The table lists 9 point defects in crystals that contain zirconium together with their density of states near the Fermi level and defect formation energy. All values were calculated with PBE in VASP.

```
crystal	crystal structure	defect	DOS within 0.4 eV of the Fermi level (states/eV per atom)	defect formation energy (eV)
ZrHfC2	R-3m	Hf vacancy, cell of 27 atoms	0.301	9.19
ZrTa4C5	C2/m	Ta vacancy (site 1 of 2), cell of 29 atoms	0.251	4.27
ZrSnTe	P4/nmm	Zr interstitial, cell of 25 atoms	0.520	3.94
ZrAs	P6_3/mmc	As vacancy (site 2 of 2), cell of 31 atoms	0.427	3.64
Zr3Ti2N5	R-3m	N interstitial, cell of 41 atoms	0.360	3.55
ZrMoN2	P-6m2	Zr vacancy, cell of 31 atoms	0.501	3.30
ZrTiNbN3	Imm2	N vacancy (site 1 of 3), cell of 29 atoms	0.430	2.39
ZrOs	CsCl type	Os vacancy, cell of 31 atoms	0.301	0.26
ZrAs2	Pnma	As vacancy (8-fold site), cell of 23 atoms	0.259	-0.12
```

We find no clear trend connecting defect formation energy and density of states near the Fermi level for these crystals. The density of states near the Fermi level is highest for the Zr interstitial in ZrSnTe (0.520 states/eV per atom) and lowest for the Ta vacancy in ZrTa4C5 (0.251 states/eV per atom). It helps to look at a subset. Among the crystals, 3 contain nitrogen. Their mean density of states near the Fermi level is 0.430 states/eV per atom, against 0.343 states/eV per atom for the remaining ones.